Maximum atomic spin moments, crystals of space group Pm

The maximum atomic spin moments of 13 crystals of space group Pm were calculated with PBE, using Quantum ESPRESSO, and are given in the table. All structures had been relaxed with PBEsol before these calculations. Mean atomic mass is taken from the formula alone.

```
crystal	max. spin moment of an atom (μB)	mean atomic mass (u)
CoNi2PdPt	1.9	96
CoPtRu2Si4	0.2	71
HfTiWMoO8	0.7	53
VPt4Si3	1.5	114
TiAl3N4	0.5	23
VMnS2O2	2.5	34
CoRh	1.8	81
Co3Ni3Pt2	1.9	93
MnFe2NiB4	1.4	34
MnCrNi2As2	2.9	62
FeCo2Ni5	2.6	58
CoPt5Si2Ge	0.6	129
MnFe3Co4P4	2.5	49
```

No clear relation between mean atomic mass and maximum atomic spin moment shows in this table. MnCrNi2As2 has the largest maximum atomic spin moment at 2.9 μB. CoPtRu2Si4 has the smallest maximum atomic spin moment at 0.2 μB. Crystals that contain silicon (3 of them) average 0.8 μB in maximum atomic spin moment. The others average 1.9 μB.